Films with (010) faces: surface energy and minimum direct gap

The table lists surface energy and minimum direct gap for 14 films with (010) faces. All values were calculated with PBEsol in VASP.

| crystal | crystal structure | film | surface energy (J/m²) | minimum direct gap (eV) |
|---|---|---|---|---|
| Si4GeC(010) | Imm2 | 3.6 Å | 0.994 | 0.3 |
| Ag2O3(010) | Fdd2 | 9.6 Å | 1.157 | 0.3 |
| IrSbTe(010) | Pca2_1 | 12.8 Å | 0.963 | 0.6 |
| ScGe2SbTe5(010) | Cm | 11.9 Å | 0.202 | 0.8 |
| Al5SbAs2P2(010) | Imm2 | 8.1 Å | 0.786 | 0.9 |
| V2O5(010) | Pmmn | 17.5 Å | 0.679 | 1.5 |
| SnSiO4(010) | P2_12_12 | 7.4 Å | 1.150 | 1.8 |
| CdSbS2Br(010) | C2/m | 7.8 Å | 0.297 | 1.8 |
| TlBS3(010) | P2_1/c | 17.6 Å | 0.082 | 1.9 |
| TiO2(010) | Pbcn | 8.2 Å | 1.002 | 2.7 |
| AlH3(010) | Pnnm | 11.0 Å | 0.507 | 2.8 |
| CaSc2ZrO6(010) | P2_1/c | 10.3 Å | 0.552 | 3.1 |
| LaTaO4(010) | C2/c | 11.4 Å | 1.182 | 3.9 |
| BaCl2(010) | Pnma | 9.3 Å | 0.289 | 5.1 |

There is no clear link between minimum direct gap and surface energy in these data.